# Mean nearest-neighbour distance and Young's modulus for a set of crystals that contain lithium

For 10 crystals that contain lithium, the mean nearest-neighbour distance and Young's modulus were calculated with MACE-MPA-0 in MACE 0.3.16 and collected in the table below.

| crystal | structure | mean nearest-neighbour distance (Å) | Young's modulus (GPa) |
|---|---|---|---|
| LiAlO2 | P4/mmm | 1.87 | 368.41 |
| LiAgB2O4 | I-4 | 1.70 | 197.61 |
| NaLiNi2O4 | P2/m | 1.99 | 165.00 |
| Li3AlGa2O6 | P-31m | 2.02 | 146.02 |
| Li8SiGeO8 | Amm2 | 1.84 | 130.65 |
| Li5HfAs2N | P4/mmm | 2.24 | 119.84 |
| LiAg3Rh2O6 | C2/m | 2.05 | 97.80 |
| Li4Au2SnPb | R3m | 2.81 | 51.91 |
| Na2LiSbO4 | P-6m2 | 2.09 | 41.98 |
| Li2AlInTe4 | I-4 | 2.70 | 32.60 |

The largest mean nearest-neighbour distance in the table belonged to Li4Au2SnPb (2.81 Å), the smallest to LiAgB2O4 (1.70 Å). A higher Young's modulus tended to go with a smaller mean nearest-neighbour distance in this table. An example that did not follow was NaLiNi2O4 against Li8SiGeO8. The Young's modulus was 165.00 GPa for NaLiNi2O4 and 130.65 GPa for Li8SiGeO8, yet the mean nearest-neighbour distance of NaLiNi2O4 (1.99 Å) was larger than that of Li8SiGeO8 (1.84 Å).